## Table of maximum gap near the Fermi level and maximum atomic spin moment for point defects in crystals that contain oxygen

For 12 point defects in crystals that contain oxygen, the maximum gap near the Fermi level and maximum atomic spin moment were calculated with vdW-DF-C09, using SIESTA, and are given in the following table. The structures used here are those obtained earlier by relaxation with PBEsol.

```
crystal    crystal structure                                                              defect  max. gap near the Fermi level (eV)  max. spin moment of an atom (μB)
LiCoO2                  R-3m                                        Li vacancy, cell of 27 atoms                               0.844                               0.1
AlGaO3                   R32                                          Pb-doped, cell of 40 atoms                               1.893                               0.2
LiAlO2                  R-3m  Ge-doped, +1% biaxial strain in the (0001) plane, cell of 52 atoms                               3.642                               0.3
AlIn3O6                   R3                                        Al vacancy, cell of 39 atoms                               1.659                               0.3
YAgO2               P6_3/mmc                                           N-doped, cell of 32 atoms                               2.244                               0.5
LaTaO4                  C2/c                                        La vacancy, cell of 23 atoms                               3.039                               0.6
Na2SeO3                 P321                                        Se vacancy, cell of 35 atoms                               1.994                               0.6
CaH12I2O6               P321                                           S-doped, cell of 42 atoms                               2.356                               0.7
La2ScAlO6                R-3                                          Ti-doped, cell of 40 atoms                               3.716                               0.7
ZrHfGe2O8                I-4                          Ge vacancy (site 1 of 2), cell of 23 atoms                               3.256                               0.7
ZrHfO4                    Pc                                        Zr vacancy, cell of 23 atoms                               3.648                               0.9
Al3GaO6                   R3                                           W-doped, cell of 40 atoms                               3.556                               2.2
```

The largest maximum atomic spin moment in the table belongs to W-doped Al3GaO6, with 2.2 μB, and the smallest to the Li vacancy in LiCoO2, with 0.1 μB. Crystals with a larger maximum atomic spin moment tend to have a larger maximum gap near the Fermi level as well. A counterexample is provided by S-doped CaH12I2O6 and Ge-doped LiAlO2. The maximum atomic spin moment is 0.7 μB for S-doped CaH12I2O6 and 0.3 μB for Ge-doped LiAlO2, so that of S-doped CaH12I2O6 is larger. The maximum gap near the Fermi level is 2.356 eV for S-doped CaH12I2O6 and 3.642 eV for Ge-doped LiAlO2, so that of S-doped CaH12I2O6 is smaller.